This table lists the mean nearest-neighbour distance, effective electron mass and formation energy of 16 crystals that contain aluminium, calculated with rSCAN in VASP. No calculation is needed for the mean atomic mass, since the formula fixes it.

| crystal | mean atomic mass (u) | mean nearest-neighbour distance (Å) | electron mass (mₑ) | formation energy (eV/atom) |
|---|---|---|---|---|
| ScTa2AlO8 (P2) | 46.8 | 1.9262 | 1.829 | −3.3737 |
| AlBiO3 (R3m) | 56.8 | 2.0646 | 1.212 | −1.8621 |
| YAlO3 (R3m) | 32.8 | 2.0030 | 0.714 | −3.2358 |
| LaAlO3 (cubic perovskite) | 42.8 | 2.0452 | 0.552 | −3.7003 |
| LaYAl2O6 (P4/mmm) | 37.8 | 2.0060 | 0.516 | −3.6495 |
| AlPO4 (P3_221) | 20.3 | 1.5575 | 0.510 | −2.9422 |
| AlAsO4 (P3_221) | 27.7 | 1.6911 | 0.500 | −2.2282 |
| KAlSiO4 (P31c) | 22.6 | 1.8229 | 0.496 | −3.0772 |
| Li2AlGaO4 (C2/m) | 21.8 | 1.9672 | 0.490 | −2.6235 |
| Al2GaInP4 (R3m) | 45.3 | 2.3806 | 0.360 | −0.5782 |
| AlInO3 (C2/m) | 38.0 | 1.9206 | 0.289 | −2.5032 |
| Al4SbAs3 (P-43m) | 56.8 | 2.4988 | 0.193 | −0.5189 |
| Al4Sb3As (P-43m) | 68.5 | 2.5709 | 0.182 | −0.3387 |
| AlGaInP3 (P3m1) | 50.7 | 2.3930 | 0.153 | −0.5205 |
| AlGaCu2Se4 (I-4) | 67.5 | 2.4099 | 0.121 | −0.6704 |
| Al2GaInSb4 (R3m) | 90.7 | 2.6857 | 0.050 | −0.2365 |

Al2GaInSb4 comes out on top for formation energy with −0.2365 eV/atom, while LaAlO3 sits at the bottom with −3.7003 eV/atom. Crystals with a higher formation energy tend to have a smaller effective electron mass. Not every pair fits. The formation energy of AlBiO3 is higher than that of KAlSiO4 (−1.8621 eV/atom against −3.0772 eV/atom), and still the effective electron mass of AlBiO3 is larger (1.212 mₑ against 0.496 mₑ). The 10 crystals that contain oxygen have a mean formation energy of −2.9196 eV/atom, the others one of −0.4772 eV/atom.